The table lists the maximum zone-centre phonon frequency without LO shift, minimum optical phonon frequency and mean nearest-neighbour distance of 19 crystals of space group R-3m, calculated with PET-MAD-S 1.6 in UPET 0.3.1.

```json
[
  {"crystal": "MgZnSe2", "max. phonon at Γ, no LO shift (cm⁻¹)": 275.55, "min. optical phonon at Γ (cm⁻¹)": 64.38, "mean nearest-neighbour distance (Å)": 2.69},
  {"crystal": "Zn2SeS", "max. phonon at Γ, no LO shift (cm⁻¹)": 241.35, "min. optical phonon at Γ (cm⁻¹)": -71.03, "mean nearest-neighbour distance (Å)": 2.58},
  {"crystal": "Ge4SeS3", "max. phonon at Γ, no LO shift (cm⁻¹)": 259.57, "min. optical phonon at Γ (cm⁻¹)": -135.70, "mean nearest-neighbour distance (Å)": 2.73},
  {"crystal": "MgAg4Sb2", "max. phonon at Γ, no LO shift (cm⁻¹)": 159.55, "min. optical phonon at Γ (cm⁻¹)": 34.26, "mean nearest-neighbour distance (Å)": 2.88},
  {"crystal": "La2GaAu4Sb", "max. phonon at Γ, no LO shift (cm⁻¹)": 147.04, "min. optical phonon at Γ (cm⁻¹)": 18.41, "mean nearest-neighbour distance (Å)": 2.91},
  {"crystal": "CoPtO2", "max. phonon at Γ, no LO shift (cm⁻¹)": 715.35, "min. optical phonon at Γ (cm⁻¹)": 152.81, "mean nearest-neighbour distance (Å)": 1.92},
  {"crystal": "ZrHf3N4", "max. phonon at Γ, no LO shift (cm⁻¹)": 517.21, "min. optical phonon at Γ (cm⁻¹)": 89.53, "mean nearest-neighbour distance (Å)": 2.26},
  {"crystal": "Zr2HfV2N5", "max. phonon at Γ, no LO shift (cm⁻¹)": 614.86, "min. optical phonon at Γ (cm⁻¹)": 85.72, "mean nearest-neighbour distance (Å)": 2.17},
  {"crystal": "BaCdCl2F2", "max. phonon at Γ, no LO shift (cm⁻¹)": 255.38, "min. optical phonon at Γ (cm⁻¹)": -61.97, "mean nearest-neighbour distance (Å)": 2.66},
  {"crystal": "NbMo3", "max. phonon at Γ, no LO shift (cm⁻¹)": 224.98, "min. optical phonon at Γ (cm⁻¹)": 131.89, "mean nearest-neighbour distance (Å)": 2.76},
  {"crystal": "MgAl2As2", "max. phonon at Γ, no LO shift (cm⁻¹)": 420.97, "min. optical phonon at Γ (cm⁻¹)": 83.89, "mean nearest-neighbour distance (Å)": 2.57},
  {"crystal": "Sb", "max. phonon at Γ, no LO shift (cm⁻¹)": 160.08, "min. optical phonon at Γ (cm⁻¹)": 118.94, "mean nearest-neighbour distance (Å)": 2.92},
  {"crystal": "Sr2PBr", "max. phonon at Γ, no LO shift (cm⁻¹)": 234.31, "min. optical phonon at Γ (cm⁻¹)": 69.69, "mean nearest-neighbour distance (Å)": 3.09},
  {"crystal": "Sc4Zn2CuIr", "max. phonon at Γ, no LO shift (cm⁻¹)": 243.48, "min. optical phonon at Γ (cm⁻¹)": 75.79, "mean nearest-neighbour distance (Å)": 2.81},
  {"crystal": "YHf2", "max. phonon at Γ, no LO shift (cm⁻¹)": 134.66, "min. optical phonon at Γ (cm⁻¹)": 72.65, "mean nearest-neighbour distance (Å)": 3.15},
  {"crystal": "YAl4N5", "max. phonon at Γ, no LO shift (cm⁻¹)": 803.87, "min. optical phonon at Γ (cm⁻¹)": 121.39, "mean nearest-neighbour distance (Å)": 2.09},
  {"crystal": "Li4AgF5", "max. phonon at Γ, no LO shift (cm⁻¹)": 610.68, "min. optical phonon at Γ (cm⁻¹)": 56.79, "mean nearest-neighbour distance (Å)": 2.06},
  {"crystal": "AgAuCl2", "max. phonon at Γ, no LO shift (cm⁻¹)": 192.17, "min. optical phonon at Γ (cm⁻¹)": -85.06, "mean nearest-neighbour distance (Å)": 2.78},
  {"crystal": "LaY4N5", "max. phonon at Γ, no LO shift (cm⁻¹)": 549.05, "min. optical phonon at Γ (cm⁻¹)": 71.90, "mean nearest-neighbour distance (Å)": 2.47}
]
```

As a tendency, the maximum zone-centre phonon frequency without LO shift decreases as the mean nearest-neighbour distance increases, so crystals with a larger mean nearest-neighbour distance mostly show a lower maximum zone-centre phonon frequency without LO shift. Compared with Zn2SeS, Ge4SeS3 has a larger mean nearest-neighbour distance (2.73 Å against 2.58 Å) but a higher maximum zone-centre phonon frequency without LO shift (259.57 cm⁻¹ against 241.35 cm⁻¹), which runs against the trend. YHf2 has the largest mean nearest-neighbour distance in the table, 3.15 Å, and CoPtO2 has the smallest, 1.92 Å.

Imaginary phonon frequencies are given as negative values in the table. Their presence indicates that this form of the structure is not stable.